# Table of single layers with their band gap and electron affinity

This covers 8 single layers. The band gap and electron affinity in the table were all obtained from PBE calculations in GPAW 26.7.0. Structural relaxation was done separately, with rVV10, before any of these values were calculated.

\begin{tabular}{lrr}
\hline
crystal & band gap (eV) & electron affinity (eV) \\
\hline
AlN & 2.909 & 2.4 \\
GeS & 1.736 & 3.3 \\
WSe2 & 1.498 & 3.6 \\
WTe2 & 1.016 & 3.7 \\
MoTe2 & 0.993 & 3.8 \\
MoSe2 & 1.362 & 3.9 \\
CrSiTe3 & 0.582 & 4.4 \\
MnCl3 & 0.571 & 6.1 \\
\hline
\end{tabular}

MnCl3 has the largest electron affinity in the table (6.1 eV), and AlN has the smallest electron affinity (2.4 eV). As a rule, a larger band gap goes along with a smaller electron affinity in this table, though it doesn't hold for every pair. It doesn't hold for MoSe2 and WTe2. With 1.362 eV against 1.016 eV, MoSe2 has the larger band gap of the two, yet its electron affinity (3.9 eV) is larger than that of WTe2 (3.7 eV).